## Computed values of Debye temperature and Poisson's ratio for crystals that contain antimony

Calculations with MACE-MPA-0 in MACE give the Debye temperature and Poisson's ratio listed below for 16 crystals that contain antimony. The mean atomic mass follows from the chemical formula alone and is not a result of the calculations.

```
crystal                elastic Debye temperature (K)  mean atomic mass (u)  Poisson's ratio
Zn3Sb2P4 (P-43m)                              154.08                    63           0.4324
AuPdBi4Sb4 (C222)                             106.18                   163           0.4268
MgGeSbAs (Ama2)                               168.51                    73           0.3934
Al3In3Bi2SbAs3 (Cm)                           167.82                    99           0.3551
CoSb2 (Pa-3)                                  261.50                   101           0.3307
GaIn2Tl2Sb5 (Imm2)                            162.60                   132           0.3281
GaIn3Sb4 (Amm2)                               191.08                   113           0.3072
Al2GaIn3Sb3As3 (Pmm2)                         228.73                    88           0.3062
Al3SbAsP (Imm2)                               354.45                    51           0.3022
AlGa2InSbAs3 (Cm)                             259.32                    78           0.2950
GaInSb2 (Cm)                                  205.78                   107           0.2949
AlGaInSb3 (Cm)                                220.78                    96           0.2945
Sb3As5Te6 (Pm)                                178.63                   108           0.2920
AlGa2InSb4 (Pm)                               224.99                    96           0.2903
B6Sb (R-3m)                                   685.99                    27           0.2860
Y3Sb2S (P-3m1)                                285.96                    90           0.2540
```

Among these crystals, the Poisson's ratio of Zn3Sb2P4 is the highest, at 0.4324. That of Y3Sb2S is the lowest, at 0.2540. As a general tendency, the Poisson's ratio is lower where the Debye temperature is higher. The tendency does not hold for every pair. For CoSb2, the Debye temperature is higher than for Sb3As5Te6 (261.50 K and 178.63 K), but the Poisson's ratio is higher (0.3307 and 0.2920).